### Computed outward shift of the neighbours and maximum shift of a host atom in point defects in crystals that contain rhodium

The table below lists the outward shift of the neighbours and maximum shift of a host atom of 14 point defects in crystals that contain rhodium. I calculated all values with PBEsol in the unnamed plane-wave code.

```
crystal      crystal structure                                                                defect  mean outward shift of neighbours (Å)  max. shift of a host atom (Å)
CuRh2Se4                spinel                                   Rh-on-Cu antisite, cell of 28 atoms                                 −0.01                            0.0
Rh                         fcc                                          Rh vacancy, cell of 26 atoms                                 −0.03                            0.0
YRh3C                    Pm-3m                                           Y vacancy, cell of 39 atoms                                 −0.01                            0.0
RhRu11                    Amm2                            Ru vacancy (site 8 of 8), cell of 35 atoms                                  0.00                            0.0
Al6CoRh2Ru3               Cmmm                            Ru vacancy (site 1 of 2), cell of 35 atoms                                 −0.03                            0.0
Pt5Rh3                  I4/mmm                 Rh vacancy (next to 10 Pt and 2 Rh), cell of 31 atoms                                 −0.04                            0.1
AlRh                 CsCl type                                   Al-on-Rh antisite, cell of 32 atoms                                  0.06                            0.1
Rh3Si2                   P-3m1  Si vacancy, −1% biaxial strain in the (0001) plane, cell of 29 atoms                                 −0.03                            0.1
MnAl2FeRh4              P4/mmm                                          Rh vacancy, cell of 31 atoms                                 −0.09                            0.1
Pt6RhIr                  P-6m2                            Pt vacancy (site 1 of 2), cell of 23 atoms                                 −0.06                            0.1
ScRh                 CsCl type                                   Rh-on-Sc antisite, cell of 32 atoms                                  0.05                            0.1
Fe4Co3Rh                P4/mmm                                          Rh vacancy, cell of 31 atoms                                 −0.16                            0.2
K2RhF6                   P-3m1                                           K vacancy, cell of 26 atoms                                  0.06                            0.2
YRh                  CsCl type                                    Rh-on-Y antisite, cell of 32 atoms                                  0.03                            0.2
```

In this table, maximum shift of a host atom and outward shift of the neighbours are not related in any clear way.